**Gap between filled and empty levels and maximum atomic spin moment of point defects in crystals that contain magnesium**

The table below lists gap between filled and empty levels and maximum atomic spin moment for 15 point defects in crystals that contain magnesium, all calculated with r2SCAN in GPAW.

\begin{tabular}{lrrrr}
\hline
crystal & crystal structure & defect & gap between filled and empty levels (eV) & max. spin moment of an atom (μB) \\
\hline
Mg8SiGe3 & Pm-3m & Ge interstitial, cell of 25 atoms & 0.00 & 0.00 \\
MgH2 & rutile & H vacancy, cell of 47 atoms & 1.05 & 0.03 \\
Mg5ZnO6 & Cmmm & Mg vacancy (site 3 of 3), cell of 23 atoms & 0.00 & 0.17 \\
MgZnO2 & P-6m2 & 6.25\% N & 0.35 & 0.19 \\
MgCdS2 & P3m1 & Mg vacancy, cell of 35 atoms & 0.00 & 0.22 \\
Mg4Te3Se & P-4m2 & P-doped, cell of 32 atoms & 0.63 & 0.26 \\
MgCd2Se3 & Cmc2\_1 & Sb-doped, cell of 24 atoms & 0.38 & 0.29 \\
Mg2BeSeS2 & P3m1 & Be vacancy, cell of 23 atoms & 0.21 & 0.35 \\
MgSiO3 & R3c & F-doped, cell of 40 atoms & 1.35 & 0.36 \\
CsMgF3 & cubic perovskite & 25\% In & 0.38 & 0.36 \\
Mg4ZnO5 & C2/m & Ag-doped, cell of 30 atoms & 0.55 & 0.43 \\
MgSc2S4 & spinel & Ti-doped, cell of 28 atoms & 0.28 & 0.73 \\
MgCr2O4 & spinel & Mg-on-Cr antisite, cell of 28 atoms & 0.00 & 2.74 \\
MgZn2O3 & Imm2 & 25\% Mn & 0.61 & 4.32 \\
MgZn4CdO6 & P3m1 & 25\% Mn & 0.00 & 4.34 \\
\hline
\end{tabular}

In this set, the maximum atomic spin moment does not follow the gap between filled and empty levels in any recognizable way.